For each of 15 point defects in crystals that contain cadmium, change in volume per atom, distance to the site's neighbours and maximum gap near the Fermi level are given. These were obtained with PBEsol, run in VASP 6.6.1.

```
crystal	crystal structure	defect	change in volume (%)	mean distance to neighbours (Å)	max. gap near the Fermi level (eV)
CdS2	Pa-3	Sb-doped, cell of 24 atoms	2.811	2.4163	0.656
Zn5CdS6	R3m	20% Al	2.049	2.3189	1.488
Cd5Se2S3	R3m	11.1% Cl	1.900	2.7735	0.393
Cd5Te4S	R3m	I-doped, cell of 30 atoms	1.765	3.0218	0.258
Zn3CdTe2Se2	Pm	Cl-doped, cell of 32 atoms	1.363	2.6962	0.477
Cd4Te3Se	R3m	6.25% In	1.161	2.8031	0.244
CdS	zinc blende	In-doped, cell of 32 atoms	1.103	2.5155	0.900
Al2CdSe4	I-4	Mg-doped, cell of 35 atoms	0.084	2.5648	1.980
Cd2SeS	Cm	P-doped, cell of 24 atoms	-0.104	2.4957	0.573
CdZnS2	P3m1	Ga-doped, cell of 36 atoms	-0.341	2.3697	1.298
MgCd4Te4Se	Cm	12.5% Sb	-0.354	2.7612	0.569
ZnCd4Se5	I-4m2	4% P	-0.561	2.4737	0.519
ZnCd2Te2Se	P3m1	As-doped, cell of 24 atoms	-0.570	2.5675	0.508
ZnCdSiGeO6	R3	Al-doped, cell of 40 atoms	-1.266	2.0511	2.448
CdSe	zinc blende	12.5% Mn	-2.020	2.5202	0.246
```

Of all entries, Al-doped ZnCdSiGeO6 has the largest maximum gap near the Fermi level (2.448 eV) and Cd4Te3Se with 6.25% In the smallest (0.244 eV). Where the distance to the site's neighbours is larger, the maximum gap near the Fermi level is usually smaller. Compare Mg-doped Al2CdSe4 (distance to the site's neighbours 2.5648 Å, maximum gap near the Fermi level 1.980 eV) with Sb-doped CdS2 (distance to the site's neighbours 2.4163 Å, maximum gap near the Fermi level 0.656 eV). Mg-doped Al2CdSe4 has the larger distance to the site's neighbours, yet the larger maximum gap near the Fermi level. The 5 crystals that contain tellurium have a mean maximum gap near the Fermi level of 0.411 eV, the others a mean of 1.050 eV. The distance to the site's neighbours of Mg-doped Al2CdSe4 (2.5648 Å) is close to that of As-doped ZnCd2Te2Se (2.5675 Å). Their maximum gap near the Fermi level, however, is 1.980 eV and 0.508 eV respectively.